# Calculated band gap, density and formation energy of crystals of space group I-4m2 that contain arsenic

For 13 crystals of space group I-4m2 that contain arsenic, the band gap, density and formation energy were computed with r2SCAN. The program used was VASP 6.6.1. The table summarises the results.

| crystal | band gap (eV) | density (g/cm³) | formation energy (eV/atom) |
|---|---|---|---|
| In2BSb2As | 0.00 | 5.751 | 0.0942 |
| Ga2BSbAs2 | 0.22 | 5.468 | −0.0084 |
| GaIn2As2N | 0.00 | 5.882 | −0.1809 |
| In5As4N | 0.00 | 5.809 | −0.2233 |
| Ga3As2N | 0.00 | 5.609 | −0.2554 |
| AlGa2As2N | 0.37 | 4.957 | −0.3088 |
| In5Sb2As3 | 0.00 | 5.564 | −0.3133 |
| Al2GaSbAs2 | 1.33 | 4.382 | −0.4118 |
| Al4GaSb2As3 | 1.05 | 4.243 | −0.4428 |
| Al2InAs2N | 0.00 | 4.819 | −0.4901 |
| Al3Ga2In2As7 | 1.24 | 4.753 | −0.4989 |
| AlGa2As2P | 1.78 | 4.378 | −0.5257 |
| SnAsO4 | 0.00 | 5.552 | −1.3415 |

- Broadly speaking, the density decreases as the band gap increases in this set, so that a larger band gap generally means a lower density.
- The trend does not hold for Ga2BSbAs2 and Al2InAs2N. Although the band gap of Ga2BSbAs2 is larger (0.22 eV compared with 0.00 eV), its density of 5.468 g/cm³ is higher than the 4.819 g/cm³ of Al2InAs2N.
- It is useful to divide the table into two groups. For the 6 crystals that contain aluminium, the mean density is 4.589 g/cm³. For the other crystals it is 5.662 g/cm³.